### Volume per atom and maximum zone-centre phonon frequency without LO shift of selected crystals that contain antimony

The table lists the volume per atom and maximum zone-centre phonon frequency without LO shift of 16 crystals that contain antimony, calculated at the PET-OMat-S level with UPET 0.3.1. The mean atomic mass is fixed by the chemical formula and therefore does not depend on the calculations.

| crystal | volume per atom (Å³) | max. phonon at Γ, no LO shift (cm⁻¹) | mean atomic mass (u) |
|---|---|---|---|
| Cs3SbAsBr9 (P3m1) | 39.5 | 217.7 | 94 |
| BiSb (R3m) | 34.3 | 144.9 | 165 |
| Ga2InSb3 (P3m1) | 32.2 | 200.7 | 103 |
| BiSbTe2S (R3m) | 30.2 | 171.4 | 124 |
| PdSb4 (Ccce) | 25.4 | 117.3 | 119 |
| InSbAsN (P3m1) | 23.4 | 414.6 | 81 |
| In2CuAu2Sb (R3m) | 23.2 | 148.6 | 135 |
| AgAu2Sb (P-6m2) | 22.3 | 151.1 | 156 |
| AlGa2Sb2N (Imm2) | 22.3 | 727.0 | 71 |
| Mg6AgSb (Amm2) | 22.3 | 258.5 | 47 |
| GaBSbAs (Pmm2) | 21.1 | 533.7 | 69 |
| Al2Ga3Sb3N2 (Cm) | 20.5 | 621.4 | 66 |
| Ga2Ru3Sb2 (C2/m) | 19.1 | 238.6 | 98 |
| GaCoAgSb (Pmn2_1) | 17.6 | 229.8 | 90 |
| Mn2NiPdSb2 (P-62m) | 17.5 | 223.2 | 86 |
| Li2TaSbO6 (R3) | 10.7 | 830.5 | 41 |

Among the crystals considered, Li2TaSbO6 has the highest maximum zone-centre phonon frequency without LO shift (830.5 cm⁻¹), while PdSb4 has the lowest (117.3 cm⁻¹). A higher mean atomic mass is, for the most part, accompanied by a lower maximum zone-centre phonon frequency without LO shift. One departure from the trend concerns AgAu2Sb and PdSb4: the mean atomic mass of AgAu2Sb is higher (156 u versus 119 u), yet its maximum zone-centre phonon frequency without LO shift (151.1 cm⁻¹) is higher than that of PdSb4 (117.3 cm⁻¹). The 3 crystals that contain nitrogen have a mean maximum zone-centre phonon frequency without LO shift of 587.7 cm⁻¹, compared with 266.6 cm⁻¹ for the remaining entries.